# Table of Debye temperature, band gap, longitudinal speed of sound and shear modulus, crystals of space group Pmn2_1

Here are Debye temperature, band gap, longitudinal speed of sound and shear modulus of 19 crystals of space group Pmn2_1. Every number comes from a PBEsol calculation in the unnamed plane-wave code.

```
crystal     elastic Debye temperature (K)  band gap (eV)  longitudinal speed of sound (km/s)  shear modulus (GPa)
HfTiN                              465.56            0.0                                5.98                  110
Ge7C                               369.81            0.0                                5.17                   50
YSc3O6                             541.24            2.4                                6.90                   63
Al2SbAs                            323.56            0.8                                5.14                   34
Bi2IBrO2                           171.35            2.1                                2.69                   17
SiGe7                              362.98            0.0                                5.20                   48
ZrHfN                              407.92            0.0                                5.59                   95
VWO4                               403.29            0.0                                4.87                   55
MgBi2O6                            383.62            0.3                                4.74                   56
YScO3                              516.28            2.2                                6.80                   64
CsRbPb2Cl6                         140.63            3.1                                2.49                    8
FeSbI                              331.22            0.2                                4.59                   62
AuSnSb                             181.63            0.0                                3.41                   24
AgBiPCl                            191.56            0.7                                3.14                   18
ZrGeO4                             641.66            2.0                                7.92                  106
LuTaO4                             240.85            4.4                                4.97                   21
Ca2Cl3F                            310.11            4.6                                4.48                   18
CaPbH4                             255.44            0.0                                3.36                   18
GaAlSb2                            265.77            0.4                                4.34                   30
```

The shear modulus of HfTiN is the highest in the set (110 GPa), and that of CsRbPb2Cl6 is the lowest (8 GPa). As a rule, shear modulus and Debye temperature go up together here: a higher shear modulus mostly comes with a higher Debye temperature. Compare AuSnSb with Ca2Cl3F: shear modulus 24 GPa against 18 GPa, so AuSnSb has the higher shear modulus. Its Debye temperature, 181.63 K, is still lower than the 310.11 K of Ca2Cl3F. Mean shear modulus: 15 GPa for the 3 crystals that contain chlorine, 53 GPa for the remaining ones. As a rule, band gaps calculated with PBEsol come out smaller than measured.